### Table of volume per atom and band gap for crystals of space group P2_1/c

We ran vdW-DF-C09 calculations in SIESTA 5.4.2 on 9 crystals of space group P2_1/c, and the table shows the resulting volume per atom and band gap. The mean atomic mass is included for reference and is fixed by the formula, not by any calculation.

| crystal | mean atomic mass (u) | volume per atom (Å³) | band gap (eV) |
|---|---|---|---|
| HfO2 | 70 | 11.35 | 4.0 |
| Ba2TaBiO6 | 76 | 15.65 | 0.0 |
| Na2CuF4 | 27 | 12.19 | 0.5 |
| Na2PdF4 | 33 | 13.81 | 0.9 |
| Sr2TaBiO6 | 66 | 14.87 | 0.0 |
| Ca2TaBiO6 | 57 | 13.86 | 0.3 |
| BiSe | 144 | 30.17 | 0.0 |
| TiO2 | 27 | 9.56 | 2.1 |
| Ag3O4 | 55 | 12.71 | 0.0 |

The band gap and the volume per atom broadly move in opposite directions here, with a larger band gap typically paired with a smaller volume per atom. The tendency does not hold for Ca2TaBiO6 and Ag3O4. Although the band gap of Ca2TaBiO6 is larger (0.3 eV against 0.0 eV), its volume per atom is larger than that of Ag3O4 (13.86 Å³ against 12.71 Å³). Splitting the table helps here: the 4 crystals that contain bismuth reach a mean band gap of 0.1 eV, and the remaining ones 1.5 eV.